For 9 iodine-doped crystals that contain selenium I computed the change in volume per atom, distance to the site's neighbours and maximum gap near the Fermi level with HSE06 in the unnamed plane-wave code, and the results are collected in the table below.

```
crystal      crystal structure                     defect  change in volume (%)  mean distance to neighbours (Å)  max. gap near the Fermi level (eV)
Mg2Zn2HgSe5              I-4m2  I-doped, cell of 50 atoms                  2.27                           2.9346                               1.658
MgSe                  wurtzite  I-doped, cell of 72 atoms                  1.59                           2.9520                               3.469
Ga4CdSb4Se                 R3m  I-doped, cell of 40 atoms                  2.39                           2.9936                               0.519
GeSe2                    I-42d  I-doped, cell of 48 atoms                  2.47                           2.6916                               1.417
Mg2GaCuSe4               I-42m  I-doped, cell of 40 atoms                  2.39                           2.8553                               1.483
BaScCuSe3                 Cmcm  I-doped, cell of 36 atoms                  2.01                           2.8618                               1.517
Zn5Be2Se3S4                R3m  I-doped, cell of 42 atoms                  1.31                           2.7821                               2.376
CdSe                 rock salt  I-doped, cell of 32 atoms                  2.11                           3.0311                               0.212
ZnHg3Se2S2                Pmm2  I-doped, cell of 32 atoms                  3.52                           3.0603                               0.487
```

The change in volume per atom and the maximum gap near the Fermi level broadly run against each other here: where the first is larger, the second is usually smaller. This does not hold for I-doped GeSe2 and I-doped CdSe: the change in volume per atom of I-doped GeSe2 is larger (2.47 % compared with 2.11 %), but its maximum gap near the Fermi level is larger, 1.417 eV against 0.212 eV. The change in volume per atom spans from 1.31 % for I-doped Zn5Be2Se3S4 up to 3.52 % for I-doped ZnHg3Se2S2.